**Bulk modulus, density, shear modulus and elastic constant C44 of crystals that contain gold**

The numbers below are calculated, not measured. They give bulk modulus, density, shear modulus and elastic constant C44 for 13 crystals that contain gold, from PET-OMAD-S runs in UPET.

| crystal | bulk modulus (GPa) | density (g/cm³) | shear modulus (GPa) | C44 (GPa) |
|---|---|---|---|---|
| TiAu (P4/nmm) | 150 | 12.4 | 69 | 101 |
| ScZn2Au (Heusler) | 111 | 9.8 | 42 | 80 |
| AuIrMo6 (Pm-3) | 262 | 13.1 | 93 | 67 |
| Cu3Au (Cu3Au type) | 151 | 12.6 | 48 | 66 |
| Lu4Ag2AuIr (R-3m) | 100 | 13.2 | 36 | 32 |
| CuAuSn (I4/mmm) | 102 | 11.9 | 30 | 30 |
| SrAuO2 (P4/mmm) | 102 | 8.9 | 45 | 27 |
| Y5AuTe4 (I4/m) | 61 | 7.0 | 28 | 14 |
| Cu2AuI3 (P3m1) | 46 | 6.9 | 12 | 11 |
| CsAu (CsCl type) | 15 | 7.6 | 8 | 10 |
| AuSbS2 (R-3m) | 90 | 8.0 | 10 | 9 |
| In2AuP3 (P3m1) | 74 | 6.1 | 17 | 9 |
| Cs2InAuCl6 (P4/mmm) | 29 | 4.6 | 12 | 9 |

There is a rough trend. A higher elastic constant C44 mostly comes with a higher density. TiAu and Lu4Ag2AuIr go against this. TiAu has the higher elastic constant C44 of the two (101 GPa against 32 GPa), but its density is lower: 12.4 g/cm³ against 13.2 g/cm³.